## Table of defect formation energy, outward shift of the neighbours, gap between filled and empty levels and maximum shift of a host atom: point defects in crystals that contain chlorine

We calculated the defect formation energy, outward shift of the neighbours, gap between filled and empty levels and maximum shift of a host atom of 6 point defects in crystals that contain chlorine with r2SCAN+D3(BJ), using VASP 6.6.1. The results are collected in the table.

| crystal | crystal structure | defect | defect formation energy (eV) | mean outward shift of neighbours (Å) | gap between filled and empty levels (eV) | max. shift of a host atom (Å) |
|---|---|---|---|---|---|---|
| Mg3ICl5 | P31m | Mg-on-Cl antisite (site 1 of 2), cell of 27 atoms | 5.951 | −0.4 | 1.01 | 0.559 |
| Cd2I3Cl | R-3m | Cd vacancy (next to 2 Cl and 4 I), cell of 23 atoms | 3.980 | −0.1 | 0.00 | 0.559 |
| BiClO | P4/nmm | O vacancy, cell of 23 atoms | 4.236 | 0.0 | 2.08 | 0.292 |
| BeCl2 | Ibam | Be vacancy, cell of 29 atoms | 6.544 | −0.1 | 1.09 | 0.223 |
| ScAlCl6 | R3 | Al-on-Sc antisite, cell of 32 atoms | 2.621 | −0.2 | 4.23 | 0.170 |
| Zn3CdCl8 | R-3m | Cd-on-Zn antisite, cell of 24 atoms | 0.044 | 0.1 | 4.59 | 0.140 |

The gap between filled and empty levels ranges from 0.00 eV for the Cd vacancy in Cd2I3Cl to 4.59 eV for the Cd-on-Zn antisite in Zn3CdCl8. In most cases, the crystals with a larger maximum shift of a host atom are those with a smaller gap between filled and empty levels. One exception is the O vacancy in BiClO. Its maximum shift of a host atom is larger than that of the Be vacancy in BeCl2 (0.292 Å against 0.223 Å), and still its gap between filled and empty levels, at 2.08 eV, is larger than that of the Be vacancy in BeCl2, at 1.09 eV.

Defect energies are given for neutral defects, where atoms are taken from or given to the pure elements.